The minimum direct gaps of 8 crystals that contain indium were calculated with LDA (VWN) by means of FLEUR MaX-R8.1. The values are reported in the table below. The crystal structures had been relaxed beforehand with LDA. Unlike the other quantities, the mean atomic mass follows from the formula and is not a calculated result.

```
crystal    structure  mean atomic mass (u)  minimum direct gap (eV)
In2HgTe4         I-4                   134                      0.5
In2CdTe4         I-4                   122                      0.8
InTlSe2       I4/mcm                   119                      0.2
In3AsP2         P3m1                    80                      0.2
Al3In2As5        R3m                    69                      0.5
AlIn3P4        P-43m                    62                      1.2
Sc2InN3       I4/mmm                    41                      0.4
Sc3InN4        Pm-3m                    38                      0.6
```

For these crystals, knowledge of the mean atomic mass gives no clear indication of the minimum direct gap.